Lattice thermal conductivity at 300 K, maximum zone-centre phonon frequency without LO shift and lattice parameter a for a set of crystals of space group R3m

Here we list lattice thermal conductivity at 300 K, maximum zone-centre phonon frequency without LO shift and lattice parameter a for 9 crystals of space group R3m. The calculations used PET-OMat-S and were run in UPET.

\begin{tabular}{lrrr}
\hline
crystal & lattice thermal conductivity at 300 K (W/(m K)) & max. phonon at Γ, no LO shift (cm⁻¹) & a (Å) \\
\hline
In4SbAs2P & 7 & 288.4 & 4.4119 \\
In7As6P & 18 & 293.8 & 4.3533 \\
Zn5Te4Se & 8 & 209.8 & 4.3148 \\
Al4CdAs4Se & 13 & 378.2 & 4.0937 \\
Ga7Sb2As2P3 & 11 & 347.1 & 4.0825 \\
GaAlAs2 & 34 & 347.1 & 4.0613 \\
Al7As6P & 48 & 429.4 & 4.0303 \\
B7Sb2As2P3 & 128 & 770.2 & 3.4271 \\
ScGaN2 & 49 & 622.0 & 3.3447 \\
\hline
\end{tabular}

B7Sb2As2P3 has the highest lattice thermal conductivity at 300 K in the table, 128 W/(m K). In4SbAs2P has the lowest lattice thermal conductivity at 300 K, 7 W/(m K). As a rule of thumb, a higher lattice thermal conductivity at 300 K comes with a higher maximum zone-centre phonon frequency without LO shift in this table. Some crystals do not follow it. The trend does not hold for In7As6P and Ga7Sb2As2P3. Lattice thermal conductivity at 300 K: 18 W/(m K) for In7As6P, 11 W/(m K) for Ga7Sb2As2P3. Maximum zone-centre phonon frequency without LO shift: 293.8 cm⁻¹ for In7As6P, 347.1 cm⁻¹ for Ga7Sb2As2P3. So In7As6P has the higher lattice thermal conductivity at 300 K, but its maximum zone-centre phonon frequency without LO shift is lower.